For 9 films with (101) faces, we calculated the density of states near the Fermi level, surface energy and work function with PBE, running Quantum ESPRESSO. Here is what came out.

| crystal | crystal structure | film | DOS within 0.2 eV of the Fermi level (states/eV per atom) | surface energy (J/m²) | work function (eV) |
|---|---|---|---|---|---|
| Ni2Pd(101) | I4/mmm | 12.9 Å | 1.73 | 1.87 | 4.67 |
| Ta2Co(101) | I4/mcm | 9.7 Å | 1.08 | 2.80 | 4.29 |
| CaCo2Ge2(101) | I4/mmm | 3.7 Å | 1.02 | 1.40 | 4.67 |
| FeNi(101) | P4/mmm | 16.5 Å | 0.77 | 2.16 | 4.89 |
| W2B(101) | I4/mcm | 3.6 Å | 0.71 | 3.23 | 4.05 |
| LaRu2P2(101) | I4/mmm | 11.4 Å | 0.69 | 1.49 | 4.59 |
| TiH2(101) | I4/mmm | 12.7 Å | 0.55 | 1.30 | 4.14 |
| In(101) | I4/mmm | 11.1 Å | 0.45 | 0.30 | 3.70 |
| AgAu(101) | P4/mmm | 7.2 Å | 0.33 | 0.73 | 4.74 |

W2B(101) comes out on top for surface energy with 3.23 J/m², while In(101) sits at the bottom with 0.30 J/m². Where the surface energy is higher, the density of states near the Fermi level is usually higher too. Compare W2B(101) with Ni2Pd(101). The surface energy is higher for W2B(101) (3.23 J/m² against 1.87 J/m²), but the density of states near the Fermi level of W2B(101) is lower (0.71 states/eV per atom against 1.73 states/eV per atom).